**Table of density of states near the Fermi level, Fermi velocity and lattice parameter a for crystals of the Cu3Au type that contain cadmium**

For 6 crystals of the Cu3Au type that contain cadmium, the density of states near the Fermi level, Fermi velocity and lattice parameter a were calculated with r2SCAN in the unnamed code and collected in the table below.

```
crystal  DOS within 0.2 eV of the Fermi level (states/eV per atom)  mean Fermi velocity (×10⁵ m/s)  a (Å)
Cd3Pd                                                          0.3                           12.76  4.202
Cd3Cu                                                          0.3                           12.52  4.185
InCd3                                                          0.3                           14.24  4.495
LiCd3                                                          0.3                           12.33  4.309
Cd3Ni                                                          0.4                            9.28  4.124
NbCd3                                                          0.4                            4.94  4.272
```

At the two ends of the range of Fermi velocity stood InCd3 with 14.24 ×10⁵ m/s and NbCd3 with 4.94 ×10⁵ m/s. A higher density of states near the Fermi level tended to go with a lower Fermi velocity in this table.